Listed below are 11 crystals of space group F-43m with their Poisson's ratio and Young's modulus, all calculated with PBE in Quantum ESPRESSO 7.5.

```
crystal      Poisson's ratio  Young's modulus (GPa)
MgSc4ZnN4F4             0.31                 109.17
CsRbSnI6                0.30                   9.03
Y4MgZnSe8               0.33                  55.61
CsKGaAgF6               0.40                  25.42
BaSrZrTiO6              0.26                 229.04
Be5Pt                   0.14                 367.16
BaSrLiReO6              0.28                 116.85
Be5Pd                   0.16                 302.22
SiGeO4                  0.36                 107.54
KAgSnF6                 0.40                  21.75
SiPbO4                  0.46                  18.14
```

Among all entries, Be5Pt shows the highest Young's modulus (367.16 GPa) and CsRbSnI6 the lowest (9.03 GPa). Sorting by Poisson's ratio shows a tendency: the higher the Poisson's ratio, the lower the Young's modulus, with some departures. CsKGaAgF6 and CsRbSnI6 run against this tendency: CsKGaAgF6 has the higher Poisson's ratio of the two (0.40 against 0.30), yet its Young's modulus is higher (25.42 GPa against 9.03 GPa).